A worked example: shear modulus, density, formation energy and maximum zone-centre phonon frequency without LO shift in crystals that contain cobalt

Here we look at 10 crystals that contain cobalt. For each one, the shear modulus, density, formation energy and maximum zone-centre phonon frequency without LO shift were computed with SevenNet-0, using SevenNet 0.13.0, and the results are collected in the table.

```
crystal	shear modulus (GPa)	density (g/cm³)	formation energy (eV/atom)	max. phonon at Γ, no LO shift (cm⁻¹)
CoSiGe (half-Heusler)	17.6	6.4	-0.3119	266
V2Co (I4/mcm)	43.8	7.0	-0.0953	352
Co3NiC2 (Pm)	57.0	7.7	0.0468	616
FeCo2MoP2 (P-62m)	44.6	7.9	-0.6252	406
Fe3CoNi2 (C2/m)	48.8	8.4	-0.0463	267
Fe2Co2Ni (R3m)	52.5	8.5	0.0673	309
CoGe (CsCl type)	19.0	8.8	-0.0547	132
YHfCoNi (Pmc2_1)	20.6	8.9	-0.3292	207
FeCoNi (P3m1)	44.6	9.0	0.0690	252
CoNi2Pd (P-6m2)	61.1	9.6	0.0703	297
```

Scanning the shear modulus column, you will find the largest value for CoNi2Pd, at 61.1 GPa, and the smallest for CoSiGe, at 17.6 GPa. A crystal with a higher shear modulus will, more often than not, also have a higher formation energy. Not every pair follows this rule. FeCo2MoP2 has a higher shear modulus than CoGe (44.6 GPa against 19.0 GPa), yet its formation energy is lower: −0.6252 eV/atom against −0.0547 eV/atom. We can also point to Co3NiC2 and FeCoNi as an exception. The values of shear modulus are 57.0 GPa and 44.6 GPa, so Co3NiC2 has the higher shear modulus. Its formation energy, though, is lower than that of FeCoNi, with 0.0468 eV/atom against 0.0690 eV/atom. For V2Co, the shear modulus is 43.8 GPa and the formation energy is −0.0953 eV/atom. For FeCo2MoP2, the shear modulus is 44.6 GPa, close to that of V2Co, but the formation energy is −0.6252 eV/atom. If we take only the crystals that contain nickel, there are 6 of them, and their mean shear modulus is 47.4 GPa. The remaining ones come to 31.2 GPa.